# Values of longitudinal speed of sound, Young's modulus and transverse speed of sound for crystals of three elements

Below are 21 crystals of three elements with their longitudinal speed of sound, Young's modulus and transverse speed of sound. The values come from calculations with PBEsol, run in the unnamed code.

<table>
<tr><th>crystal</th><th>structure</th><th>longitudinal speed of sound (km/s)</th><th>Young's modulus (GPa)</th><th>transverse speed of sound (km/s)</th></tr>
<tr><td>Hf3Ta5N8</td><td>Amm2</td><td>6.3</td><td>487</td><td>3.604</td></tr>
<tr><td>YGaN2</td><td>R-3m</td><td>6.1</td><td>128</td><td>2.655</td></tr>
<tr><td>ZrTi5O6</td><td>P-62m</td><td>8.5</td><td>345</td><td>4.933</td></tr>
<tr><td>ScInTe2</td><td>R-3m</td><td>3.4</td><td>61</td><td>2.037</td></tr>
<tr><td>Ti3AlC</td><td>Pm-3m</td><td>8.5</td><td>266</td><td>5.033</td></tr>
<tr><td>Lu2Si2O7</td><td>C2/m</td><td>6.2</td><td>173</td><td>3.249</td></tr>
<tr><td>VPdPt</td><td>Pmmn</td><td>5.3</td><td>291</td><td>2.832</td></tr>
<tr><td>ZrNbN2</td><td>P4/mmm</td><td>8.0</td><td>406</td><td>4.490</td></tr>
<tr><td>Mg2AsH</td><td>P4/mmm</td><td>6.0</td><td>100</td><td>3.558</td></tr>
<tr><td>ZrCuN2</td><td>P3m1</td><td>6.7</td><td>190</td><td>3.301</td></tr>
<tr><td>NbNiSi</td><td>half-Heusler</td><td>6.6</td><td>205</td><td>3.389</td></tr>
<tr><td>ZrMoN2</td><td>P4/mmm</td><td>7.6</td><td>335</td><td>3.920</td></tr>
<tr><td>Y3GaO</td><td>Pm-3m</td><td>5.3</td><td>136</td><td>3.039</td></tr>
<tr><td>Sc2Si2O7</td><td>C2/m</td><td>8.8</td><td>191</td><td>4.626</td></tr>
<tr><td>CdPbP2</td><td>I-42d</td><td>3.9</td><td>66</td><td>2.046</td></tr>
<tr><td>LuGaB4</td><td>Cmmm</td><td>6.3</td><td>267</td><td>3.659</td></tr>
<tr><td>Ta2NbP3</td><td>P-3m1</td><td>5.6</td><td>222</td><td>2.972</td></tr>
<tr><td>YSc4N5</td><td>I4/mmm</td><td>9.2</td><td>365</td><td>5.673</td></tr>
<tr><td>ZrCo2Si2</td><td>I4/mmm</td><td>7.3</td><td>298</td><td>4.213</td></tr>
<tr><td>V2Zn3Al3</td><td>C222</td><td>6.1</td><td>167</td><td>3.424</td></tr>
<tr><td>Ti2RuMo</td><td>Heusler</td><td>6.1</td><td>196</td><td>2.966</td></tr>
</table>

In general, the higher the transverse speed of sound, the higher the longitudinal speed of sound. Mg2AsH and Lu2Si2O7 go against this. The transverse speed of sound of Mg2AsH is higher, 3.558 km/s against 3.249 km/s. Yet its longitudinal speed of sound is lower, 6.0 km/s against 6.2 km/s. Y3GaO and YGaN2 break the tendency too. Y3GaO has the higher transverse speed of sound, 3.039 km/s against 2.655 km/s. Yet its longitudinal speed of sound is lower: 5.3 km/s against 6.1 km/s. Of these crystals, YSc4N5 has the highest longitudinal speed of sound, at 9.2 km/s. ScInTe2 has the lowest longitudinal speed of sound, at 3.4 km/s. The 5 crystals that contain zirconium have a mean longitudinal speed of sound of 7.6 km/s. The rest average 6.2 km/s.